## Table of density and mean nearest-neighbour distance for crystals of space group Imm2

Here 11 crystals of space group Imm2 are compared by their density and mean nearest-neighbour distance, each value calculated with rev-vdW-DF2 as implemented in VASP.

| crystal | density (g/cm³) | mean nearest-neighbour distance (Å) |
|---|---|---|
| AgNO2 | 4.76 | 1.5050 |
| TiSi2C3 | 3.42 | 1.8042 |
| HfSi4Ge2C3 | 5.32 | 2.0230 |
| Al3B5Sb8 | 4.68 | 2.3099 |
| TaVW2S8 | 6.53 | 2.4044 |
| TaMo3S8 | 5.53 | 2.4205 |
| TaNb3S8 | 5.24 | 2.4726 |
| VMo3Se8 | 6.62 | 2.5178 |
| Ta2WMoSe8 | 8.26 | 2.5729 |
| PtGe3Se2S2 | 6.71 | 2.5742 |
| TiMo3Te8 | 7.37 | 2.7370 |

Mean nearest-neighbour distance and density tend to move together here, a larger mean nearest-neighbour distance mostly coming with a higher density. Compare TaNb3S8 with TaVW2S8. With 2.4726 Å against 2.4044 Å, TaNb3S8 has the larger mean nearest-neighbour distance, and still its density is lower: 5.24 g/cm³ against 6.53 g/cm³. Reading down the column, TiMo3Te8 has the largest mean nearest-neighbour distance, 2.7370 Å, and AgNO2 the smallest, 1.5050 Å.